## Crystals of space group P-43m that contain tellurium, minimum optical phonon frequency and lattice parameter a

Listed below are the minimum optical phonon frequency and lattice parameter a of 17 crystals of space group P-43m that contain tellurium, as calculated with PBEsol in VASP 6.6.1.

```
crystal     min. optical phonon at Γ (cm⁻¹)  a (Å)
Be4TeSe3                             115.97  5.259
Be4Te3O                               98.12  5.176
Zn4TeSe3                              65.17  5.750
Mg4TeSe3                              64.56  6.062
Zn3BeTe4                              59.21  5.956
Zn4Te3Se                              52.91  5.964
Zn3CdTe4                              42.73  6.179
BaLi3GaTe4                            42.09  6.644
CaLi3GaTe4                            41.61  6.401
SrLi3GaTe4                            40.77  6.515
MgMn3Te4                              39.55  6.305
Cd4TeSe3                              35.94  6.192
Zn3PbTe4                              28.09  6.362
Li3GaPbTe4                            26.47  6.495
K4SnTe4                               20.76  7.137
Hg4TeSe3                              13.44  6.241
CdSn3Te4                             -30.28  6.951
```

In most cases, the crystal with the larger lattice parameter a has the lower minimum optical phonon frequency. This does not hold for BaLi3GaTe4 and Hg4TeSe3. The lattice parameter a of BaLi3GaTe4 is larger (6.644 Å against 6.241 Å), but its minimum optical phonon frequency of 42.09 cm⁻¹ is higher than the 13.44 cm⁻¹ of Hg4TeSe3. Stepping down the group in CaLi3GaTe4 41.61 cm⁻¹, SrLi3GaTe4 40.77 cm⁻¹, BaLi3GaTe4 42.09 cm⁻¹, the minimum optical phonon frequency goes up at some steps and down at others.

The table follows the usual convention of printing imaginary phonon frequencies as negative numbers. Any such value means that this form of the structure is not stable.